Below are the ionisation energy and surface energy of 7 films that contain mercury. All values come from calculations with HSE06 in the unnamed plane-wave code.

| crystal | crystal structure | film | ionisation energy (eV) | surface energy (J/m²) |
|---|---|---|---|---|
| AlAgHg2S4(100) | I-42m | 11.5 Å | 7.029 | 0.34 |
| CdHgS2(100) | Pna2_1 | 14.3 Å | 6.273 | 0.27 |
| Cd3Hg2SeS4(100) | I-4m2 | 4.2 Å | 6.016 | 0.24 |
| Mg2CdHgTe4(11-20) | P3m1 | 11.4 Å | 5.797 | 0.23 |
| MgZn2Hg2Te5(100) | I-4m2 | 8.9 Å | 5.530 | 0.21 |
| ZnHgSe2(100) | Pna2_1 | 7.2 Å | 6.077 | 0.20 |
| HgZnTe2(110) | I-42d | 8.9 Å | 5.540 | 0.19 |

The surface energy mostly follows the ionisation energy: crystals with a higher ionisation energy generally show a higher surface energy. Not every pair follows the tendency. ZnHgSe2(100) has the higher ionisation energy (6.077 eV, compared with 5.797 eV for Mg2CdHgTe4(11-20)), yet its surface energy is lower (0.20 J/m², compared with 0.23 J/m²). If we take only the 3 crystals that contain sulfur, the mean surface energy is 0.28 J/m². The crystals outside this group give a mean of 0.21 J/m². The surface energy ranges from 0.19 J/m² for HgZnTe2(110) to 0.34 J/m² for AlAgHg2S4(100).